### Volume per atom, formation energy and net spin moment per atom outside the frozen 4f shells of crystals of space group P6_3/mmc

For 13 crystals of space group P6_3/mmc, the volume per atom, formation energy and net spin moment per atom outside the frozen 4f shells below were computed with PBE using VASP 6.6.1.

```
crystal      volume per atom (Å³)  formation energy (eV/atom)  net moment per atom, without frozen 4f (μB)
Sm10Zn3Cr                   28.18                       -0.03                                         0.12
Ho10Ga3Co                   25.87                       -0.34                                         0.00
Ho6Hf3Fe4P                  20.83                       -0.12                                         0.32
ErMnGe3                     17.89                       -0.32                                         0.36
TmCoAs                      17.69                       -0.84                                         0.20
Tm3Mn8In                    16.68                        0.04                                         0.86
Sm4Fe5Ni3                   16.45                       -0.12                                         0.82
TmMn2Si                     15.40                       -0.34                                         0.94
PrIn2Co6Cu3                 14.56                        0.01                                         0.64
PrCd2Co6Cu3                 14.52                        0.07                                         0.70
Er3Cr7BC                    14.03                        0.13                                         0.00
ErIn2Co9                    13.82                       -0.02                                         1.08
TbFe3Ni6P5                  12.67                       -0.64                                         0.00
```

These data show no clear trend of net spin moment per atom outside the frozen 4f shells with formation energy. Mean net spin moment per atom outside the frozen 4f shells: 0.86 μB for the 3 crystals that contain indium, 0.35 μB for the rest. Calculations of this kind leave open whether all these crystals can be made. Some are known only on paper.